Calculated Poisson's ratio, volume per atom, Debye temperature and bulk modulus for crystals that contain palladium

Calculations with PET-OMat-S in UPET give the Poisson's ratio, volume per atom, Debye temperature and bulk modulus of the 14 crystals that contain palladium shown in the table.

<table>
<tr><th>crystal</th><th>structure</th><th>Poisson's ratio</th><th>volume per atom (Å³)</th><th>elastic Debye temperature (K)</th><th>bulk modulus (GPa)</th></tr>
<tr><td>Pd4Se7S</td><td>R3</td><td>0.422</td><td>20.3</td><td>170.45</td><td>79.1</td></tr>
<tr><td>CuAg3Pd2Sn2</td><td>Amm2</td><td>0.389</td><td>17.5</td><td>202.50</td><td>101.1</td></tr>
<tr><td>Fe2Ni3Pd2Pt</td><td>Pmm2</td><td>0.218</td><td>12.9</td><td>381.19</td><td>118.7</td></tr>
<tr><td>HfPdSi2</td><td>Pmc2_1</td><td>0.359</td><td>16.3</td><td>282.26</td><td>127.2</td></tr>
<tr><td>Cu3Pd3Sn2</td><td>R3m</td><td>0.433</td><td>15.6</td><td>181.50</td><td>127.6</td></tr>
<tr><td>TiPdGe</td><td>half-Heusler</td><td>0.320</td><td>17.6</td><td>357.15</td><td>135.0</td></tr>
<tr><td>Pd3PtSi3Ge</td><td>Cc</td><td>0.328</td><td>15.5</td><td>333.60</td><td>143.6</td></tr>
<tr><td>PdPt3Si4</td><td>P-1</td><td>0.332</td><td>15.3</td><td>324.70</td><td>167.6</td></tr>
<tr><td>Fe4Pd</td><td>I4/mmm</td><td>0.372</td><td>12.6</td><td>336.90</td><td>169.2</td></tr>
<tr><td>FePdRh2</td><td>P4mm</td><td>0.283</td><td>14.0</td><td>387.21</td><td>170.1</td></tr>
<tr><td>Co2Ni2PdPt3</td><td>Amm2</td><td>0.283</td><td>13.3</td><td>348.91</td><td>177.0</td></tr>
<tr><td>Ni4Pd3Si</td><td>Pm</td><td>0.395</td><td>12.6</td><td>296.59</td><td>178.0</td></tr>
<tr><td>Pd5Pt3</td><td>I4/mmm</td><td>0.389</td><td>15.3</td><td>237.41</td><td>194.2</td></tr>
<tr><td>Co6NiPdSi8</td><td>R3</td><td>0.305</td><td>11.3</td><td>548.05</td><td>208.6</td></tr>
</table>

Of all entries, Pd4Se7S has the largest volume per atom (20.3 Å³) and Co6NiPdSi8 the smallest (11.3 Å³). A larger volume per atom mostly goes with a lower bulk modulus in this table. Compare Pd3PtSi3Ge and Fe2Ni3Pd2Pt: the volume per atom is 15.5 Å³ for Pd3PtSi3Ge and 12.9 Å³ for Fe2Ni3Pd2Pt, so Pd3PtSi3Ge has the larger volume per atom. Its bulk modulus, however, is higher: 143.6 GPa against 118.7 GPa.